This data set contains 12 point defects in crystals that contain silicon. For each, the unnamed code with r2SCAN provides the calculated change in volume per atom, maximum gap near the Fermi level and substitution energy.

\begin{tabular}{lrrrrr}
\hline
crystal & crystal structure & defect & change in volume (\%) & max. gap near the Fermi level (eV) & substitution energy (eV) \\
\hline
CuAgHgSiSe4 & I-4 & Zn-doped, cell of 32 atoms & -1.5 & 0.3 & -0.8 \\
Si7Ge & Pm & B-doped, cell of 32 atoms & -2.8 & 0.4 & 0.8 \\
ZnCu2SiTe4 & I-42m & S-doped, cell of 32 atoms & -2.3 & 0.5 & -0.5 \\
Si3Ge & P2/m & B-doped, cell of 32 atoms & -2.7 & 0.6 & 0.9 \\
Si5Ge7 & C2 & Bi-doped, cell of 36 atoms & 1.9 & 0.7 & 1.6 \\
SiC & zinc blende & Fe-doped, cell of 54 atoms & 0.1 & 0.7 & 3.7 \\
Si9Ge5 & R3m & Sb-doped, cell of 42 atoms & 1.0 & 0.7 & 1.3 \\
Si5Ge3 & P-43m & As-doped, cell of 64 atoms & 0.0 & 0.7 & 0.5 \\
TiSiC2 & Cm & N-doped, cell of 40 atoms & -0.5 & 1.2 & -2.4 \\
ZnAg2SiS4 & Pc & Cl-doped, cell of 32 atoms & 2.2 & 1.8 & 1.7 \\
Si3N4 & P6\_3/m & C-doped, cell of 42 atoms & 1.0 & 2.8 & 3.5 \\
SiN2 & Pa-3 & Zn-doped, cell of 48 atoms & 1.4 & 4.6 & 5.6 \\
\hline
\end{tabular}

In most cases, a crystal whose change in volume per atom is larger also has a larger maximum gap near the Fermi level. Compare Bi-doped Si5Ge7 with N-doped TiSiC2: Bi-doped Si5Ge7 has a larger change in volume per atom (1.9 % against -0.5 %), and still its maximum gap near the Fermi level is smaller (0.7 eV against 1.2 eV). At 2.2 %, the change in volume per atom of Cl-doped ZnAg2SiS4 is the largest in the table. B-doped Si7Ge sits at the other end with -2.8 %. All defects are neutral. Their energies assume that atoms are exchanged with the pure elements.